### Chlorine-doped crystals and their calculated distance to the site's neighbours, change in volume per atom and substitution energy

Listed below are the distance to the site's neighbours, change in volume per atom and substitution energy of 13 chlorine-doped crystals. The values were calculated with SevenNet at the SevenNet-l3i5 level.

```
crystal     crystal structure                      defect  mean distance to neighbours (Å)  change in volume (%)  substitution energy (eV)
Pb3SeS2                I4/mmm  Cl-doped, cell of 30 atoms                            3.205                 1.571                    -0.772
La6In2CO               P4/mmm  Cl-doped, cell of 40 atoms                            2.864                 2.473                     2.498
La2O3                   P-3m1  Cl-doped, cell of 30 atoms                            2.756                 3.651                     3.548
LiGaS2                  P-3m1  Cl-doped, cell of 36 atoms                            2.707                 1.374                    -0.914
Mg4P2Se                P4/mmm  Cl-doped, cell of 28 atoms                            2.706                 0.402                    -0.775
Ba2LaNbO6                C2/m  Cl-doped, cell of 30 atoms                            2.603                 3.491                     2.296
ZrHf3O8                  P2/m  Cl-doped, cell of 24 atoms                            2.547                 4.417                     3.906
Ta3Nb3B4C2              P-3m1  Cl-doped, cell of 36 atoms                            2.520                 2.375                     1.102
TaC                 rock salt  Cl-doped, cell of 32 atoms                            2.448                 2.014                     2.625
Ca2GeO4                P2_1/c  Cl-doped, cell of 28 atoms                            2.401                 4.918                     3.057
MgO                 rock salt  Cl-doped, cell of 32 atoms                            2.341                 5.615                     5.599
SrCaRu2O6                Amm2  Cl-doped, cell of 30 atoms                            2.220                 3.139                     2.081
SiGeO4                     C2  Cl-doped, cell of 36 atoms                            2.186                 2.019                     3.713
```

The highest substitution energy is found for Cl-doped MgO (5.599 eV), the lowest for Cl-doped LiGaS2 (-0.914 eV). In most cases, the change in volume per atom is larger where the substitution energy is higher.

This tendency is not followed by Cl-doped SiGeO4 and Cl-doped Ba2LaNbO6. Although the substitution energy of Cl-doped SiGeO4 is higher (3.713 eV against 2.296 eV), its change in volume per atom of 2.019 % is smaller than the 3.491 % of Cl-doped Ba2LaNbO6. Averaged over the 8 crystals that contain oxygen, the substitution energy amounts to 3.337 eV. The average over the rest of the table is 0.253 eV. The defects are treated as neutral, and their energies refer to atoms exchanged with the pure elements.